**Calculated Fermi velocity, formation energy and electron–phonon coupling constant of crystals that contain palladium**

The table below lists the calculated Fermi velocity, formation energy and electron–phonon coupling constant of 10 crystals that contain palladium, obtained with PBEsol in the unnamed code.

| crystal | mean Fermi velocity (×10⁵ m/s) | formation energy (eV/atom) | electron–phonon coupling λ |
|---|---|---|---|
| Ag3Pd (Cu3Au type) | 8.87 | −0.049 | 0.095 |
| Au3Pd (Pmm2) | 8.81 | −0.048 | 0.126 |
| AuPdSnSb (P3m1) | 8.65 | −0.331 | 0.502 |
| AgPd (WC type) | 6.80 | −0.042 | 0.144 |
| NiPdSi2 (Pmm2) | 6.26 | −0.526 | 0.322 |
| Nb3Pd (Cmmm) | 4.63 | −0.181 | 0.591 |
| AgPd (Pmmn) | 4.21 | −0.026 | 0.158 |
| PdIrO2 (R-3m) | 3.24 | −0.376 | 0.148 |
| MgPd3 (I4/mmm) | 2.82 | −0.450 | 0.161 |
| TiPd3 (Cu3Au type) | 2.54 | −0.677 | 0.067 |

Reading down the column, Nb3Pd has the largest electron–phonon coupling constant, 0.591, and TiPd3 the smallest, 0.067. Within this table, formation energy and electron–phonon coupling constant show no clear relation.